**Calculated minimum direct gap and effective hole mass of crystals of space group Pm that contain sulfur**

This table covers 8 crystals of space group Pm that contain sulfur. For each it gives minimum direct gap and effective hole mass, as calculated with PBE using GPAW 26.7.0. All calculations start from structures relaxed with PBEsol.

```
crystal       minimum direct gap (eV)  hole mass (mₑ)
MgZn2CdS4                       2.048             0.5
Ga4SeS3                         2.032             0.6
Al4SeS3                         1.974             0.9
In4SeS3                         1.466             0.3
HgPb3SeS3                       1.184             0.3
Cd2SeS                          0.810             0.3
Zn6Cd2TeSeS6                    0.658             0.3
Cd4TeSeS2                       0.325             0.2
```

The effective hole mass ranges from 0.2 mₑ for Cd4TeSeS2 to 0.9 mₑ for Al4SeS3. Where the effective hole mass is larger, the minimum direct gap is mostly larger as well.

One exception is Al4SeS3 against MgZn2CdS4. Al4SeS3 has the larger effective hole mass (0.9 mₑ against 0.5 mₑ), but its minimum direct gap is smaller: 1.974 eV against 2.048 eV. The table can be split by whether the crystals contain cadmium. The 4 that do have a mean effective hole mass of 0.3 mₑ. The others have a mean of 0.5 mₑ. Going down the group in Al4SeS3 0.9 mₑ, Ga4SeS3 0.6 mₑ, In4SeS3 0.3 mₑ, the effective hole mass falls at each step.